Calculated minimum direct gap, ionisation energy and electron affinity for films that contain titanium

SIESTA was used to calculate minimum direct gap, ionisation energy and electron affinity at the LDA+U level for 6 films that contain titanium, and the table reports the values obtained. The crystal structures were relaxed beforehand with PBEsol.

| crystal | crystal structure | film | minimum direct gap (eV) | ionisation energy (eV) | electron affinity (eV) |
|---|---|---|---|---|---|
| TiGeO4(010) | Cmmm | 6.4 Å | 2.08 | 8.007 | 5.9 |
| TiO2(001) | Pbcn | 9.8 Å | 2.82 | 7.056 | 4.3 |
| ZrTiO4(100) | Pmma | 5.8 Å | 2.95 | 6.592 | 4.1 |
| MgTi2O5(001) | Cmcm | 15.0 Å | 3.00 | 6.205 | 3.6 |
| HfTiO4(001) | P2_1 | 5.1 Å | 3.18 | 4.947 | 1.8 |
| Sr2ZrTiO6(100) | I4/m | 11.2 Å | 3.29 | 6.182 | 2.9 |

The largest value of minimum direct gap is found for Sr2ZrTiO6(100), the smallest for TiGeO4(010). The two values are 3.29 eV and 2.08 eV. On the whole, minimum direct gap decreases as electron affinity increases. Entries with a larger electron affinity mostly show a smaller minimum direct gap. Compare Sr2ZrTiO6(100) (electron affinity 2.9 eV, minimum direct gap 3.29 eV) with HfTiO4(001) (electron affinity 1.8 eV, minimum direct gap 3.18 eV). Here the crystal with the larger electron affinity has the larger minimum direct gap.